## Crystals that contain zinc: formation energy, density and mean nearest-neighbour distance

For 16 crystals that contain zinc, the table gives the formation energy, density and mean nearest-neighbour distance that SevenNet-l3i5+D3(BJ) calculations in SevenNet yield. Calculations of this kind do not show whether all of these crystals can be made, and some of them exist only on paper.

```
crystal	structure	formation energy (eV/atom)	density (g/cm³)	mean nearest-neighbour distance (Å)
Zn3PbTe4	P-43m	-0.28	5.9	2.716
MgZn3Te4	P3m1	-0.49	5.1	2.664
ZnHgS2	R3m	-0.51	6.1	2.410
Zn2GePbP4	I-4	-0.06	5.1	2.378
Zn3CdHgS5	R3m	-0.67	5.1	2.374
Zn7Se2S5	I-4m2	-0.81	4.5	2.354
ZnS	wurtzite	-0.87	4.1	2.331
Na2HfZnO4	C2/m	-2.37	6.4	2.172
ZnSnO3	R3m	-1.45	6.4	2.049
Zn3In2O6	P3m1	-1.47	6.0	2.018
MgZnF4	Cmmm	-2.98	4.0	2.007
Zn3CdO4	P3m1	-1.31	5.9	2.006
MgZnO2	P3m1	-2.08	4.2	1.982
MgZn3O4	Pm	-1.77	4.9	1.981
MgZn3O4	Cm	-1.77	4.9	1.981
ZnI2O6	P3	-0.73	5.3	1.873
```

Of all entries, Zn2GePbP4 has the highest formation energy, at -0.06 eV/atom, and MgZnF4 the lowest formation energy, at -2.98 eV/atom. The mean nearest-neighbour distance and the formation energy tend to rise together: a larger mean nearest-neighbour distance usually comes with a higher formation energy. The tendency does not hold for Na2HfZnO4 and ZnI2O6. Although Na2HfZnO4 has a larger mean nearest-neighbour distance (2.172 Å against 1.873 Å), its formation energy is lower than that of ZnI2O6 (-2.37 eV/atom against -0.73 eV/atom). Although the mean nearest-neighbour distance of Zn3In2O6 (2.018 Å) almost equals that of MgZnF4 (2.007 Å), their formation energies differ clearly: -1.47 eV/atom against -2.98 eV/atom.